The outward shift of the neighbours and maximum shift of a host atom shown here for 10 point defects in crystals that contain antimony come from LDA calculations run in VASP 6.6.1.

| crystal | crystal structure | defect | mean outward shift of neighbours (Å) | max. shift of a host atom (Å) |
|---|---|---|---|---|
| GaInSb2 | P-4m2 | In-on-Ga antisite, cell of 32 atoms | 0.13 | 0.13 |
| In2SbAs3 | P-6m2 | Sb-on-As antisite (next to 3 In and 3 Sb), cell of 24 atoms | 0.10 | 0.12 |
| Bi3SbSe6 | – | Bi vacancy (site 2 of 3), sheet, cell of 19 atoms | -0.05 | 0.29 |
| In5SbAs2P2 | R3m | P-on-As antisite (site 2 of 2), cell of 30 atoms | -0.06 | 0.06 |
| AlGa3In2Sb6 | P3m1 | Al-on-In antisite (site 1 of 2), cell of 36 atoms | -0.11 | 0.12 |
| AlIn5Sb6 | Pm | Sb vacancy (site 1 of 6), cell of 23 atoms | -0.30 | 0.90 |
| Al2Ga2SbP3 | R3m | Sb vacancy, cell of 31 atoms | -0.30 | 0.50 |
| AlInSbP | R3m | Sb vacancy, cell of 27 atoms | -0.31 | 0.66 |
| Al6Sb2As3P | Pmm2 | Sb vacancy (site 1 of 2), cell of 23 atoms | -0.33 | 0.51 |
| Ga5SbAs4 | R3m | As vacancy (site 4 of 4), cell of 29 atoms | -0.36 | 0.62 |

- There is a general tendency here: the maximum shift of a host atom is mostly smaller where the outward shift of the neighbours is larger.
- The In-on-Ga antisite in GaInSb2 doesn't follow this tendency: its outward shift of the neighbours is larger than that of the P-on-As antisite in In5SbAs2P2 (0.13 Å against -0.06 Å), yet its maximum shift of a host atom is larger (0.13 Å against 0.06 Å).
- The maximum shift of a host atom ranges from 0.06 Å for the P-on-As antisite in In5SbAs2P2 up to 0.90 Å for the Sb vacancy in AlIn5Sb6.